Calculations with PET-OMAD-S in UPET have now been completed for 16 crystals of space group Pm-3n, and the table presents the resulting mean nearest-neighbour distance, elastic constant C11 and entropy at 298 K.

| crystal | mean nearest-neighbour distance (Å) | C11 (GPa) | entropy at 298 K (J/(K·mol of atoms)) |
|---|---|---|---|
| Zr3Sn | 2.862 | 179 | 40 |
| Ti3Sb | 2.652 | 191 | 32 |
| Al3Pt | 2.543 | 197 | 33 |
| Zr3Hg | 2.839 | 213 | 40 |
| Hf3Ge | 2.768 | 219 | 43 |
| Ti3Hg | 2.634 | 238 | 32 |
| Nb3Sb | 2.697 | 301 | 33 |
| Nb3Rh | 2.631 | 320 | 36 |
| V3Au | 2.474 | 340 | 31 |
| Ta3Sb | 2.697 | 351 | 37 |
| GaMo3 | 2.528 | 444 | 28 |
| Mo3Ge | 2.525 | 451 | 28 |
| AlMo3 | 2.532 | 455 | 25 |
| Cr3Si | 2.299 | 480 | 20 |
| Mo3Si | 2.502 | 487 | 24 |
| W3Si | 2.523 | 518 | 30 |

At the upper end of the range, Zr3Sn reaches a mean nearest-neighbour distance of 2.862 Å. At the lower end stands Cr3Si, with 2.299 Å. Crystals with a higher entropy at 298 K tend to have a larger mean nearest-neighbour distance as well, although the relation is not strict. This does not hold for V3Au and AlMo3. The entropy at 298 K is 31 J/(K·mol of atoms) for V3Au and 25 J/(K·mol of atoms) for AlMo3, while the mean nearest-neighbour distance is 2.474 Å and 2.532 Å, so the mean nearest-neighbour distance of V3Au is smaller. The tendency is not followed by Al3Pt and Ti3Sb either. For Al3Pt the entropy at 298 K is 33 J/(K·mol of atoms) and for Ti3Sb it is 32 J/(K·mol of atoms), so that Al3Pt has the higher entropy at 298 K. Its mean nearest-neighbour distance, however, is smaller: 2.543 Å for Al3Pt against 2.652 Å for Ti3Sb. For the series Cr3Si 2.299 Å, Mo3Si 2.502 Å, W3Si 2.523 Å, which changes one element down a group, the mean nearest-neighbour distance grows at each step without interruption.